# Crystals that contain rubidium: calculated band gap and mean nearest-neighbour distance

Using r2SCAN+D3(BJ) calculations run in GPAW 26.7.0, the band gap and mean nearest-neighbour distance were determined for 10 crystals that contain rubidium. The results are shown below.

| crystal | structure | band gap (eV) | mean nearest-neighbour distance (Å) |
|---|---|---|---|
| RbBe2BO3F2 | R32 | 7.014 | 1.599 |
| Rb2CaH2Cl2 | P4/mmm | 4.206 | 2.673 |
| RbCdF3 | cubic perovskite | 3.885 | 2.383 |
| RbKCd2F6 | Fm-3m | 3.821 | 2.375 |
| Rb2LiInCl6 | Fm-3m | 3.644 | 2.722 |
| CsRbLiInCl6 | F-43m | 3.599 | 2.738 |
| RbLiSe | P4/nmm | 3.069 | 2.910 |
| CsRbH2 | R-3m | 2.824 | 3.036 |
| Rb2SnI4BrCl | I4mm | 0.671 | 2.977 |
| RbGeI3 | cubic perovskite | 0.467 | 3.187 |

Sorting the crystals by mean nearest-neighbour distance reveals a general tendency for the band gap to be smaller where the mean nearest-neighbour distance is larger. A counterexample is provided by Rb2CaH2Cl2, whose mean nearest-neighbour distance of 2.673 Å is larger than the 2.375 Å of RbKCd2F6, while its band gap of 4.206 eV is larger than that of RbKCd2F6, which is 3.821 eV. Among all entries, the largest band gap is found for RbBe2BO3F2 and the smallest band gap for RbGeI3, with values of 7.014 eV and 0.467 eV respectively.